## Overview of the calculated distance to the site's neighbours and change in volume per atom of point defects in crystals that contain bismuth

Calculations with r2SCAN+rVV10, carried out in VASP 6.6.1, provided the distance to the site's neighbours and change in volume per atom of the 11 point defects in crystals that contain bismuth given in the table.

| crystal | crystal structure | defect | mean distance to neighbours (Å) | change in volume (%) |
|---|---|---|---|---|
| GaGe2BiTe5 | P3m1 | 20% Br | 3.28 | 2.2 |
| Bi | R-3m | 3.12% Pb | 3.10 | 0.1 |
| Pb2Bi2Te5 | P-3m1 | 12.5% Ga | 2.61 | −0.7 |
| GeBi4Se7 | P-3m1 | Pb-doped, cell of 36 atoms | 3.02 | −0.9 |
| ScGe2BiTe5 | R3m | 25% Al | 2.73 | −1.3 |
| SnBiSbSe4 | R3m | As-doped, cell of 28 atoms | 2.96 | −1.6 |
| Ge2Bi2Te5 | P-3m1 | P-doped, cell of 36 atoms | 2.85 | −2.3 |
| Bi5SbTe3Se3 | P3m1 | 6.67% Co | 2.59 | −2.5 |
| Ge2BiSbTe5 | R3m | 20% As | 2.59 | −5.4 |
| GeBi3SbTe7 | P3m1 | 14.3% As | 2.85 | −6.1 |
| MgBi2O6 | P4_2/mnm | 25% As | 1.86 | −6.9 |

The change in volume per atom ranges from −6.9 % for MgBi2O6 with 25% As to 2.2 % for GaGe2BiTe5 with 20% Br. In general, a larger distance to the site's neighbours is accompanied by a larger change in volume per atom. An exception to this trend is As-doped SnBiSbSe4: its distance to the site's neighbours is larger than that of Pb2Bi2Te5 with 12.5% Ga (2.96 Å vs 2.61 Å), yet its change in volume per atom is smaller (−1.6 % vs −0.7 %). For Pb2Bi2Te5 with 12.5% Ga and Ge2BiSbTe5 with 20% As, nearly identical distances to the site's neighbours (2.61 Å vs 2.59 Å) are accompanied by distinctly different changes in volume per atom (−0.7 % vs −5.4 %). Among the crystals in the table, 4 contain antimony. Their mean change in volume per atom is −3.9 %, while that of the others is −1.4 %.